**Density and shear modulus across crystals of space group Cm**

For this table we took 12 crystals of space group Cm and ran Stillinger-Weber calculations in LAMMPS 22 Jul 2025 to get their density and shear modulus.

| crystal | density (g/cm³) | shear modulus (GPa) |
|---|---|---|
| ZnCd6S7 | 4.754 | 38.7 |
| Zn3CdSeS3 | 4.599 | 36.1 |
| Zn3TeSeS | 5.065 | 34.4 |
| Zn2Cd2HgSeS4 | 5.404 | 34.0 |
| ZnCd2HgS4 | 5.449 | 32.5 |
| Cd2Hg2SeS3 | 6.471 | 30.3 |
| Cd3Hg3Se2S4 | 6.542 | 29.5 |
| HgCdSe2 | 7.005 | 24.5 |
| Zn2CdHg3Te3S3 | 6.678 | 23.9 |
| Zn3Hg3Te4Se2 | 7.024 | 19.7 |
| Cd2Hg2Te3Se | 6.993 | 18.4 |
| Hg7Te5S2 | 8.071 | 15.8 |

Crystals whose shear modulus was higher usually had a density that was lower, with some exceptions. ZnCd6S7 and Zn3CdSeS3 were among the cases that broke the trend. With 38.7 GPa, ZnCd6S7 had a shear modulus that was higher than the 36.1 GPa of Zn3CdSeS3, and still its density of 4.754 g/cm³ was higher than the 4.599 g/cm³ of Zn3CdSeS3. We grouped together the 9 crystals that contain mercury. Their density averaged 6.626 g/cm³, while the other crystals averaged 4.806 g/cm³. Of all the crystals, Hg7Te5S2 had the highest density, 8.071 g/cm³, and Zn3CdSeS3 had the lowest density, 4.599 g/cm³. Whether each of these crystals can be made was not something these calculations could answer, and some of them exist only on paper.